Density of states near the Fermi level and work function of films with (100) faces

We take 11 films with (100) faces and compare their density of states near the Fermi level and work function, calculated with PBE using VASP 6.6.1.

```json
[
  {"crystal": "Cd2SnTe3(100)", "crystal structure": "I4/mmm", "film": "6.6 Å", "DOS within 0.2 eV of the Fermi level (states/eV per atom)": 0.39, "work function (eV)": 4.6},
  {"crystal": "PtBi2(100)", "crystal structure": "I4/mmm", "film": "5.1 Å", "DOS within 0.2 eV of the Fermi level (states/eV per atom)": 0.41, "work function (eV)": 4.0},
  {"crystal": "IrSnO4(100)", "crystal structure": "Cmmm", "film": "6.6 Å", "DOS within 0.2 eV of the Fermi level (states/eV per atom)": 0.47, "work function (eV)": 6.1},
  {"crystal": "TiSiGe(100)", "crystal structure": "Fdd2", "film": "4.9 Å", "DOS within 0.2 eV of the Fermi level (states/eV per atom)": 0.50, "work function (eV)": 4.7},
  {"crystal": "PtGe2(100)", "crystal structure": "Pnnm", "film": "11.7 Å", "DOS within 0.2 eV of the Fermi level (states/eV per atom)": 0.51, "work function (eV)": 4.7},
  {"crystal": "SrCoNiAs2(100)", "crystal structure": "I-4m2", "film": "6.0 Å", "DOS within 0.2 eV of the Fermi level (states/eV per atom)": 0.52, "work function (eV)": 3.8},
  {"crystal": "AlPt2Ge3(100)", "crystal structure": "–", "film": "12 Å, Al at the surface", "DOS within 0.2 eV of the Fermi level (states/eV per atom)": 0.53, "work function (eV)": 4.3},
  {"crystal": "TiAl2(100)", "crystal structure": "Cmmm", "film": "5.9 Å", "DOS within 0.2 eV of the Fermi level (states/eV per atom)": 0.70, "work function (eV)": 4.2},
  {"crystal": "V2Ga5(100)", "crystal structure": "P4/mbm", "film": "4.5 Å", "DOS within 0.2 eV of the Fermi level (states/eV per atom)": 1.06, "work function (eV)": 4.3},
  {"crystal": "WMoSi4(100)", "crystal structure": "C2/m", "film": "3.9 Å", "DOS within 0.2 eV of the Fermi level (states/eV per atom)": 1.13, "work function (eV)": 4.5},
  {"crystal": "TiVCo2Si2(100)", "crystal structure": "Pmn2_1", "film": "7.2 Å", "DOS within 0.2 eV of the Fermi level (states/eV per atom)": 1.17, "work function (eV)": 4.5}
]
```

In this table, density of states near the Fermi level and work function show no clear relation.